**How films with (010) faces differ in ionisation energy, minimum direct gap, surface energy and mean nearest-neighbour distance**

The table below lists the ionisation energy, minimum direct gap, surface energy and mean nearest-neighbour distance of 10 films with (010) faces, all calculated with PBEsol in VASP.

\begin{tabular}{lrrrrrr}
\hline
crystal & crystal structure & film & ionisation energy (eV) & minimum direct gap (eV) & surface energy (J/m²) & mean nearest-neighbour distance (Å) \\
\hline
SrF2(010) & Pnma & 3.8 Å & 8.407 & 6.93 & 0.43 & 2.365 \\
GaIn2Sb3(010) & Imm2 & 20.3 Å & 4.434 & 0.18 & 0.47 & 2.713 \\
AlGaInAs3(010) & Imm2 & 8.2 Å & 5.030 & 1.15 & 0.66 & 2.476 \\
Al2InAs2P(010) & Cm & 8.1 Å & 5.349 & 1.41 & 0.74 & 2.412 \\
Ga2InP3(010) & Imm2 & 11.8 Å & 5.280 & 1.43 & 0.83 & 2.368 \\
ScIn2Cu3O6(010) & C2/m & 14.8 Å & 4.400 & 0.69 & 0.96 & 1.895 \\
YSc3InN5(010) & Imm2 & 6.9 Å & 3.775 & 0.76 & 1.14 & 2.227 \\
Si2GeSnC2(010) & Cm & 6.9 Å & 4.811 & 0.45 & 1.34 & 1.968 \\
ScAlN2(010) & Cm & 15.4 Å & 3.966 & 1.86 & 1.74 & 1.920 \\
NaLiAl2O4(010) & C2/m & 7.1 Å & 5.307 & 3.14 & 1.83 & 1.905 \\
\hline
\end{tabular}

NaLiAl2O4(010) tops the list for surface energy with 1.83 J/m², while SrF2(010) comes last with 0.43 J/m². As a rule, the surface energy falls as the mean nearest-neighbour distance rises in this table. The tendency has exceptions, among them AlGaInAs3(010) and SrF2(010). Although the mean nearest-neighbour distance of AlGaInAs3(010) is larger, at 2.476 Å against 2.365 Å, its surface energy is higher: 0.66 J/m² against 0.43 J/m². On average, the surface energy comes to 0.80 J/m² for the 6 crystals that contain indium, and to 1.33 J/m² for the rest. In mean nearest-neighbour distance, ScIn2Cu3O6(010) and NaLiAl2O4(010) hardly differ (1.895 Å and 1.905 Å), yet the surface energy of ScIn2Cu3O6(010) is 0.96 J/m² while that of NaLiAl2O4(010) is 1.83 J/m².